The band gap, ionisation energy and electron affinity of films with (11-20) faces

Calculations with HSE06@PBE in GPAW 26.7.0 gave the band gap, ionisation energy and electron affinity of 10 films with (11-20) faces, which are collected in the table below. Relaxation of the crystal structures had been carried out beforehand with PBEsol.

```
crystal          crystal structure             film  band gap (eV)  ionisation energy (eV)  electron affinity (eV)
ZnS(11-20)                wurtzite            9.5 Å           3.85                   6.968                    3.12
GaAlN2(11-20)                 P3m1            9.4 Å           3.62                   6.721                    3.10
AlAs(11-20)               wurtzite            4.0 Å           2.75                   6.157                    3.40
Cd2TeSe(11-20)                 R3m            4.5 Å           2.67                   5.987                    3.32
LaAlH6(11-20)                 R-3m           12.9 Å           3.27                   5.901                    2.63
LaYO3(11-20)                 P-3m1            3.8 Å           4.26                   5.522                    1.26
Mg2AsI(11-20)                  R3m           11.0 Å           1.96                   5.391                    3.43
Al2SbP(11-20)                 P3m1           10.2 Å           1.47                   5.231                    3.76
Si3Ge(11-20)                  P3m1  7.7 Å, H-capped           2.29                   5.206                    2.92
Sn3Te2Se(11-20)              P-3m1            8.7 Å           0.81                   4.608                    3.80
```

No crystal in the table exceeded LaYO3(11-20) in band gap (4.26 eV), and none fell below Sn3Te2Se(11-20) (0.81 eV). Crystals with a larger band gap tended to have a smaller electron affinity. Compared with LaAlH6(11-20), ZnS(11-20) had a larger band gap, 3.85 eV against 3.27 eV, and yet a larger electron affinity, 3.12 eV against 2.63 eV, contrary to the tendency.